# Films with (10-10) faces: calculated density of states near the Fermi level and work function

Calculated density of states near the Fermi level and work function of 6 films with (10-10) faces are collected in the table. All values were obtained with HISS in the unnamed plane-wave code. Structural relaxation had been carried out with r2SCAN before the present calculations.

| crystal | crystal structure | film | DOS within 0.2 eV of the Fermi level (states/eV per atom) | work function (eV) |
|---|---|---|---|---|
| Ba2Sr7(10-10) | P-3m1 | 11.6 Å | 1.40 | 2.42 |
| Zr6GeBi2(10-10) | P-62m | 19.8 Å | 0.44 | 3.79 |
| CoS(10-10) | NiAs type | 14.3 Å | 0.34 | 5.27 |
| MgGa3Ni4(10-10) | R-3m | 5.9 Å | 0.35 | 4.07 |
| Zr3Ti3SiGe2(10-10) | P-62m | 18.2 Å | 0.46 | 3.47 |
| ZrO(10-10) | P-62m | 7.6 Å | 0.37 | 3.50 |

The density of states near the Fermi level mostly decreases as the work function increases. Compared with ZrO(10-10), Zr6GeBi2(10-10) has a larger work function (3.79 eV against 3.50 eV) but a higher density of states near the Fermi level (0.44 states/eV per atom against 0.37 states/eV per atom), contrary to the trend.